# Minimum direct gaps of crystals that contain lutetium

We calculate the minimum direct gaps of 12 crystals that contain lutetium with LDA, using FLEUR, and collect the results in the table below. All structures come from a prior relaxation with PBEsol. Unlike the other values, the mean atomic mass follows directly from the formula.

| crystal | structure | minimum direct gap (eV) | mean atomic mass (u) |
|---|---|---|---|
| LaLuO3 | R-3c | 3.802 | 72 |
| LaLuO3 | P3m1 | 4.269 | 72 |
| LuOF | R-3m | 4.977 | 70 |
| LuYO3 | R-3c | 2.973 | 62 |
| LuGaO3 | P6_3/mmc | 2.722 | 59 |
| Lu2O3 | R-3c | 3.922 | 80 |
| LuAlO3 | P2_1/m | 3.593 | 50 |
| LuScTa2O8 | P2 | 4.030 | 59 |
| LaLuTa2O8 | P2 | 4.018 | 67 |
| Lu2O3 | P6/mmm | 1.907 | 80 |
| LaLuAl2O6 | R32 | 4.896 | 46 |
| LuYAl2O6 | P4/mmm | 3.517 | 41 |

We find no clear link between minimum direct gap and mean atomic mass in these data. The minimum direct gap ranges from 1.907 eV for Lu2O3 (P6/mmm) to 4.977 eV for LuOF.